The table lists 8 films with (11-20) faces that contain oxygen with their ionisation energy, electron affinity, surface energy and band gap, calculated with PBE in GPAW 26.7.0.

| crystal | crystal structure | film | ionisation energy (eV) | electron affinity (eV) | surface energy (J/m²) | band gap (eV) |
|---|---|---|---|---|---|---|
| PbAs2O6(11-20) | P-31m | 10.0 Å | 7.3 | 4.473 | 0.53 | 2.796 |
| TiZnO3(11-20) | R3c | 7.7 Å | 7.0 | 4.383 | 0.97 | 2.627 |
| ZnO(11-20) | wurtzite | 9.9 Å | 6.1 | 4.877 | 0.89 | 1.232 |
| MgZn3O4(11-20) | P3m1 | 6.6 Å | 5.9 | 4.146 | 0.99 | 1.772 |
| MgZnO2(11-20) | P3m1 | 6.6 Å | 5.8 | 3.604 | 1.10 | 2.215 |
| AlAgO2(11-20) | R-3m | 4.4 Å | 5.3 | 3.812 | 1.23 | 1.479 |
| InCuO2(11-20) | R-3m | 5.0 Å | 4.7 | 4.343 | 0.86 | 0.342 |
| Cs6IClO2(11-20) | P-6m2 | 12.2 Å | 2.2 | 1.152 | 0.07 | 1.065 |

The band gap is of no clear help in judging the surface energy for these crystals. Of all entries, the surface energy is highest for AlAgO2(11-20), at 1.23 J/m², and lowest for Cs6IClO2(11-20), at 0.07 J/m².